# Results for crystals of space group P3m1: density, mean nearest-neighbour distance, minimum optical phonon frequency and maximum zone-centre phonon frequency without LO shift

This table collects the density, mean nearest-neighbour distance, minimum optical phonon frequency and maximum zone-centre phonon frequency without LO shift of 11 crystals of space group P3m1. Each value was calculated in VASP 6.6.1 with PBE.

```
crystal     density (g/cm³)  mean nearest-neighbour distance (Å)  min. optical phonon at Γ (cm⁻¹)  max. phonon at Γ, no LO shift (cm⁻¹)
GePb2C                7.983                                2.483                            31.67                                   411
Hg3SeS2               7.295                                2.614                            20.33                                   253
Hg4SeS3               7.264                                2.611                            19.59                                   257
Cd2Hg2TeS3            6.094                                2.618                            20.74                                   267
AlBBiAs               5.937                                2.278                            60.45                                   570
LaAgSO                5.475                                2.423                            15.80                                   263
MgCd2TeSe2            4.750                                2.670                            32.98                                   289
AlGaB2N4              4.224                                1.655                           134.69                                  1167
MgCdTeS               4.128                                2.576                            40.70                                   333
Si7GeC8               3.543                                1.901                            97.95                                   917
Al3BN4                3.217                                1.770                           161.03                                  1085
```

Of all entries, MgCd2TeSe2 shows the largest mean nearest-neighbour distance and AlGaB2N4 the smallest, with values of 2.670 Å and 1.655 Å. For most pairs of crystals, the one with the higher maximum zone-centre phonon frequency without LO shift has the smaller mean nearest-neighbour distance. The comparison of MgCd2TeSe2 with Hg4SeS3 departs from the trend: the maximum zone-centre phonon frequency without LO shift is 289 cm⁻¹ for MgCd2TeSe2 and 257 cm⁻¹ for Hg4SeS3, but the mean nearest-neighbour distance is 2.670 Å and 2.611 Å, so MgCd2TeSe2 has the larger value. MgCdTeS and LaAgSO form a further exception: the higher maximum zone-centre phonon frequency without LO shift belongs to MgCdTeS (333 cm⁻¹ compared with 263 cm⁻¹), yet its mean nearest-neighbour distance is larger (2.576 Å compared with 2.423 Å).